### Computed minimum direct gap and volume per atom for a set of crystals of four elements

The table below summarises the minimum direct gap and volume per atom of 14 crystals of four elements. All values were obtained from PBEsol calculations performed in Quantum ESPRESSO.

```
crystal             minimum direct gap (eV)  volume per atom (Å³)
LaScPbO4 (I4mm)                        2.08                 14.49
K2TaNbO6 (Fm-3m)                       1.81                 12.61
Zn3Be2TeS4 (R3m)                       1.38                 18.73
Y2Sc2InN5 (C2/m)                       1.21                 12.72
Na3CaYSe4 (P-43m)                      2.68                 30.12
GaInCu2Te4 (I-4)                       0.20                 28.21
Rb2KAlF6 (Fm-3m)                       6.61                 16.23
Zr2TiSiO8 (Cmm2)                       2.19                 10.82
Mg2ScNbO6 (P4/mmm)                     1.76                 12.38
AlCuW2O8 (C2/c)                        1.06                 10.38
RbLaSn2O6 (P4/mmm)                     1.75                 13.59
KLaHf2O6 (Amm2)                        3.74                 13.61
YScAl2O6 (P-3m1)                       4.22                 10.95
Li2AlRhO4 (P-3m1)                      1.24                 10.71
```

Na3CaYSe4 shows the largest volume per atom of the set (30.12 Å³). At the other end lies AlCuW2O8, with 10.38 Å³. For the crystals listed, knowledge of the volume per atom gives little indication of the minimum direct gap.